## Results for films that contain magnesium: band gap and ionisation energy

The band gap and ionisation energy of 12 films that contain magnesium follow, all computed in GPAW with HSE06@PBE. Structure relaxation precedes these calculations and uses PBE.

```
crystal,crystal structure,film,band gap (eV),ionisation energy (eV)
Mg2CdHgTe4(010),Cm,4.7 Å,2.76,6.04
MgSnAs2(110),I-42d,4.3 Å,1.87,5.82
MgZn5O6(10-10),P31m,9.9 Å,3.21,7.73
MgTe(10-10),wurtzite,16.0 Å,3.16,6.31
MgCdTe2(11-20),P3m1,7.0 Å,2.80,6.09
MgGeP2(110),I-42d,8.2 Å,1.76,5.90
MgSiN2(010),Pna2_1,13.0 Å,4.24,6.42
Mg3Se2S(11-20),P3m1,4.2 Å,4.07,7.11
SrMg2Bi2(11-20),P-3m1,4.8 Å,1.75,4.73
LiMgP(10-10),P-62m,11.3 Å,1.35,4.24
MgSe(110),rock salt,9.7 Å,1.65,5.42
MgS(001),rock salt,13.1 Å,3.78,6.20
```

At the top in band gap stands MgSiN2(010) with 4.24 eV, at the bottom LiMgP(10-10) with 1.35 eV. A higher ionisation energy mostly goes with a larger band gap. Exceptions exist, among them MgZn5O6(10-10) and MgSiN2(010). The ionisation energy of MgZn5O6(10-10) is higher (7.73 eV versus 6.42 eV), while its band gap is smaller (3.21 eV versus 4.24 eV).